### Table of band gap and electron affinity for films with (100) faces

This table covers 14 films with (100) faces. Their band gap and electron affinity were calculated with PBE using VASP.

```json
[
  {"crystal": "Na2Ag2TeO(100)", "crystal structure": "Cmm2", "film": "8.2 Å", "band gap (eV)": 1.518, "electron affinity (eV)": 2.200},
  {"crystal": "RbCuTe(100)", "crystal structure": "P4/nmm", "film": "11.8 Å", "band gap (eV)": 0.583, "electron affinity (eV)": 2.242},
  {"crystal": "SrI2(100)", "crystal structure": "Pnma", "film": "6.3 Å", "band gap (eV)": 3.986, "electron affinity (eV)": 2.421},
  {"crystal": "Cs2CdCl4(100)", "crystal structure": "I4/mmm", "film": "10.8 Å", "band gap (eV)": 3.152, "electron affinity (eV)": 2.823},
  {"crystal": "Mg5TeSe3S(100)", "crystal structure": "Imm2", "film": "6.4 Å", "band gap (eV)": 1.997, "electron affinity (eV)": 3.353},
  {"crystal": "Cs2Se3(100)", "crystal structure": "Cmc2_1", "film": "16.2 Å", "band gap (eV)": 0.875, "electron affinity (eV)": 3.517},
  {"crystal": "MgCd4TeS4(100)", "crystal structure": "I-4m2", "film": "4.3 Å", "band gap (eV)": 1.587, "electron affinity (eV)": 3.684},
  {"crystal": "Al3AsP2(100)", "crystal structure": "I-4m2", "film": "3.9 Å", "band gap (eV)": 2.052, "electron affinity (eV)": 3.728},
  {"crystal": "InAlN2(100)", "crystal structure": "Pna2_1", "film": "5.8 Å", "band gap (eV)": 1.225, "electron affinity (eV)": 4.117},
  {"crystal": "AlGa2InO6(100)", "crystal structure": "–", "film": "12 Å, In at the surface", "band gap (eV)": 2.277, "electron affinity (eV)": 4.334},
  {"crystal": "AgInTe2(100)", "crystal structure": "P-42_1m", "film": "3.7 Å", "band gap (eV)": 0.539, "electron affinity (eV)": 4.467},
  {"crystal": "InAuAsCl(100)", "crystal structure": "Pmn2_1", "film": "8.1 Å", "band gap (eV)": 0.604, "electron affinity (eV)": 4.914},
  {"crystal": "ZrTiO4(100)", "crystal structure": "P-42_1m", "film": "7.2 Å", "band gap (eV)": 2.550, "electron affinity (eV)": 4.927},
  {"crystal": "La2SnS5(100)", "crystal structure": "Pbam", "film": "4.0 Å", "band gap (eV)": 1.281, "electron affinity (eV)": 4.958}
]
```

Sorting the table by band gap does not bring the electron affinities into any clear order. Between Na2Ag2TeO(100), at 2.200 eV, and La2SnS5(100), at 4.958 eV, lie all other electron affinities of the table. A mean electron affinity of 4.458 eV holds for the 4 crystals that contain indium. For the remaining crystals it is 3.385 eV.